The table lists 10 films that contain selenium. For each one it gives the mean nearest-neighbour distance and minimum direct gap. All values were calculated with PBEsol in GPAW.

\begin{tabular}{lrrrr}
\hline
crystal & crystal structure & film & mean nearest-neighbour distance (Å) & minimum direct gap (eV) \\
\hline
BaSeO3(100) & P2\_1/m & 8.9 Å & 1.90 & 3.953 \\
Zn3SeS2(10-10) & – & 10 Å, Se at the surface & 2.31 & 1.798 \\
Ga2SeS(100) & Pmn2\_1 & 7.5 Å & 2.35 & 1.349 \\
Zn4Se3S(10-10) & – & 14 Å, S at the surface & 2.36 & 1.681 \\
ZnHgTeSe(11-20) & P3m1 & 4.3 Å & 2.47 & 1.994 \\
GeSnSeS(11-20) & R3m & 8.0 Å & 2.53 & 0.811 \\
GaInSe2(100) & Pmn2\_1 & 4.0 Å & 2.54 & 1.167 \\
SnSe(110) & rock salt & 4.2 Å & 2.74 & 1.405 \\
Pb2TeSe(11-20) & R-3m & 8.9 Å & 2.90 & 0.900 \\
Pb5Te2Se3(100) & C2/m & 12.7 Å & 2.90 & 0.929 \\
\hline
\end{tabular}

Of all crystals in the table, BaSeO3(100) has the largest minimum direct gap (3.953 eV). GeSnSeS(11-20) has the smallest minimum direct gap (0.811 eV). As a rule, a larger mean nearest-neighbour distance comes with a smaller minimum direct gap. There may be exceptions. Take ZnHgTeSe(11-20) and Ga2SeS(100). The mean nearest-neighbour distance of ZnHgTeSe(11-20) is larger (2.47 Å vs. 2.35 Å), but its minimum direct gap is larger (1.994 eV vs. 1.349 eV). This goes against the trend.